# Computed density and mean nearest-neighbour distance of crystals of four elements

Here are 18 crystals of four elements with their density and mean nearest-neighbour distance, calculated with PET-MAD-S 1.6 using UPET 0.3.1. As for the mean atomic mass, that is taken from the formula rather than calculated.

```
crystal               density (g/cm³)  mean atomic mass (u)  mean nearest-neighbour distance (Å)
AlGaAsP (Pm)                    3.892                    51                                 2.40
Al2In2As3P (Cm)                 4.493                    67                                 2.48
K2Pb2SbP (P3m1)                 5.178                   108                                 3.04
GaIn5BiP5 (Pmm2)                5.262                    84                                 2.55
SiGe2Sn3N8 (Pm)                 5.391                    46                                 1.86
AlInSbN (Pmm2)                  5.569                    69                                 2.19
AlBBiAs (R3m)                   6.080                    80                                 2.25
Ba2SrSeO6 (Fm-3m)               6.082                    54                                 2.10
Ba2SrTeO6 (R-3)                 6.113                    59                                 2.15
Zr2HfTiO8 (I-42m)               6.753                    45                                 1.98
Li5CdAg6Sn4 (Fmm2)              7.087                    79                                 2.91
HfW2SnSe8 (C2/m)                7.290                   108                                 2.58
LuTiNbAl (Pmm2)                 7.323                    86                                 2.91
SnPb3Te2Se2 (I4/mmm)            7.490                   144                                 3.16
NbMoCN (R3m)                    8.238                    54                                 2.16
Ti2Ta2Si3Ge (Pmmm)              8.295                    77                                 2.58
TiSnPb2O6 (Pmm2)                8.493                    68                                 2.05
NaLuRhSb (P-42m)                8.567                   106                                 2.92
```

- Looking at mean nearest-neighbour distance, SnPb3Te2Se2 comes out highest at 3.16 Å and SiGe2Sn3N8 lowest at 1.86 Å.
- On the whole, the mean atomic mass rises with the mean nearest-neighbour distance in this table.
- AlGaAsP and TiSnPb2O6 go the other way. The mean nearest-neighbour distance is 2.40 Å for AlGaAsP and 2.05 Å for TiSnPb2O6, so larger for AlGaAsP, but the mean atomic mass of AlGaAsP is lower, 51 u against 68 u.